## Mean nearest-neighbour distance and surface energy computed for a set of films that contain carbon

We report the mean nearest-neighbour distance and surface energy of 9 films that contain carbon. All values were computed with PBE in Quantum ESPRESSO.

\begin{tabular}{lrrrr}
\hline
crystal & crystal structure & film & mean nearest-neighbour distance (Å) & surface energy (J/m²) \\
\hline
Y3C2I(11-20) & P-3m1 & 3.7 Å & 2.408 & 0.89 \\
ZrC(001) & rock salt & 14.1 Å & 2.307 & 1.58 \\
HfC(001) & rock salt & 7.0 Å & 2.278 & 1.75 \\
ZrHf2C3(10-10) & P-3m1 & 5.7 Å & 2.137 & 3.76 \\
TiNb2C3(010) & Immm & 8.9 Å & 2.130 & 1.42 \\
TaNbC(11-20) & P3m1 & 6.3 Å & 2.116 & 3.32 \\
Al2CS(11-20) & R-3m & 8.0 Å & 2.110 & 1.49 \\
HfTi2CN2(110) & I4/mmm & 8.9 Å & 2.088 & 1.18 \\
Ti5CN4(010) & Immm & 8.5 Å & 2.045 & 1.31 \\
\hline
\end{tabular}

The table gives no clear link between the mean nearest-neighbour distance and the surface energy. Among these crystals, the mean nearest-neighbour distance is largest for Y3C2I(11-20) (2.408 Å). It is smallest for Ti5CN4(010) (2.045 Å). TaNbC(11-20) and Al2CS(11-20) have nearly the same mean nearest-neighbour distance, at 2.116 Å and 2.110 Å. Their surface energies differ clearly, at 3.32 J/m² and 1.49 J/m².